This table gives 10 crystals of space group Cmcm and their density and volume per atom. All values come from PET-OMAD-S calculations run in UPET.

| crystal | density (g/cm³) | volume per atom (Å³) |
|---|---|---|
| CsCu2I3 | 5.298 | 33.47 |
| Au2PbP2 | 10.673 | 20.63 |
| WMoO6 | 5.580 | 13.98 |
| VGaS4 | 3.370 | 20.44 |
| Zr3N2O3 | 5.152 | 14.09 |
| Ca2InN | 4.055 | 21.39 |
| Na2CrO4 | 2.792 | 13.76 |
| MoO3 | 4.236 | 14.11 |
| MoSi2 | 6.284 | 13.40 |
| SrHfO3 | 7.767 | 13.43 |

The volume per atom ranges from 13.40 Å³ for MoSi2 to 33.47 Å³ for CsCu2I3. The volume per atom does not follow the density in any clear way here. The density of a crystal equals its mean atomic mass over its volume per atom. If the mass is given in u and the volume in Å³, multiplying by 1.6605 yields g/cm³. Averaged over the 5 crystals that contain oxygen, the volume per atom is 13.87 Å³. Averaged over the others, it is 21.87 Å³.